Listed below are 7 crystals that contain tellurium with their densities of states near the Fermi level, as calculated with LDA in Elk. The geometries used here came from an earlier relaxation with r2SCAN+rVV10. The mean atomic mass was not a calculated result. It followed directly from the chemical formula.

```
crystal	structure	DOS within 0.2 eV of the Fermi level (states/eV per atom)	mean atomic mass (u)
Ti2Te2C	I4/mmm	1.0	72.6
TiMoTe2S2	P-6m2	0.7	77.2
ZrMoTe2S2	P-6m2	0.6	84.4
HfMoTe2S2	P-6m2	0.6	99.0
ZrMoTeSe3	P3m1	0.4	91.9
SiSnTe	P4/nmm	0.4	91.5
Ga2Pb2Te5	P-3m1	0.3	132.4
```

Crystals with a higher mean atomic mass tended to have a lower density of states near the Fermi level. Compared with SiSnTe, HfMoTe2S2 had a higher mean atomic mass, 99.0 u against 91.5 u, but a higher density of states near the Fermi level, 0.6 states/eV per atom against 0.4 states/eV per atom, contrary to the tendency. Of the crystals listed, Ti2Te2C had the highest density of states near the Fermi level, 1.0 states/eV per atom, and Ga2Pb2Te5 had the lowest density of states near the Fermi level, 0.3 states/eV per atom.